We ran optB88-vdW calculations in SIESTA 5.4.2 for 8 films with (110) faces and report their ionisation energy, band gap and electron affinity in the following table.

\begin{tabular}{lrrrrr}
\hline
crystal & crystal structure & film & ionisation energy (eV) & band gap (eV) & electron affinity (eV) \\
\hline
ZrSnS4(110) & Imma & 10.3 Å & 6.2 & 0.9 & 5.3 \\
CdSnP2(110) & I-42d & 6.3 Å & 5.3 & 0.6 & 4.8 \\
Cd3Te2S(110) & – & 14 Å, S at the surface & 5.3 & 0.8 & 4.5 \\
Cd3Te2Se(110) & – & 14 Å, Se at the surface & 5.4 & 1.0 & 4.4 \\
CdTe(110) & – & 14 Å, Te at the surface & 5.2 & 1.1 & 4.1 \\
Si(110) & diamond & 11.5 Å, H-capped & 4.9 & 1.1 & 3.8 \\
SiC(110) & zinc blende & 9.2 Å, H-capped & 5.3 & 2.2 & 3.1 \\
LiCl(110) & rock salt & 7.2 Å & 6.8 & 5.2 & 1.6 \\
\hline
\end{tabular}

- In most cases, the crystal with the larger electron affinity has the smaller band gap.
- Against the tendency, the band gap of ZrSnS4(110) is larger than that of CdSnP2(110) (0.9 eV against 0.6 eV), even though ZrSnS4(110) has the larger electron affinity (5.3 eV against 4.8 eV).
- At the top of the range in band gap sits LiCl(110) with 5.2 eV, and at the bottom CdSnP2(110) with 0.6 eV.
- If we take only the 4 crystals that contain cadmium, the mean band gap is 0.9 eV, compared with 2.4 eV for the remaining ones.